### Table of densities of states near the Fermi level for crystals of space group P2_1/m that contain silicon

Here we look at 9 crystals of space group P2_1/m that contain silicon. Their densities of states near the Fermi level were calculated in CP2K 2026.2 with PBE, and the table below shows the results. All calculations start from structures that were relaxed with PBEsol in a previous step. Only the mean atomic mass stands apart here, as it is obtained from the formula and not from the calculations.

| crystal | mean atomic mass (u) | DOS within 0.2 eV of the Fermi level (states/eV per atom) |
|---|---|---|
| Hf2SiSn | 125.9 | 0.380 |
| Pt2SiGe | 122.7 | 0.247 |
| Ir2SiGe | 121.3 | 0.511 |
| PdPtSi2 | 89.4 | 0.236 |
| NiPtSiGe | 88.6 | 0.322 |
| TiIrSi2 | 74.1 | 0.534 |
| NiPdSiGe | 66.5 | 0.346 |
| ZrTiSiGe | 60.0 | 0.358 |
| TiPdSi2 | 52.6 | 0.329 |

The mean atomic mass and the density of states near the Fermi level do not appear to be related in any clear way for these crystals. Pt2SiGe and Ir2SiGe have nearly equal mean atomic masses, 122.7 u and 121.3 u, yet quite different densities of states near the Fermi level, 0.247 states/eV per atom and 0.511 states/eV per atom.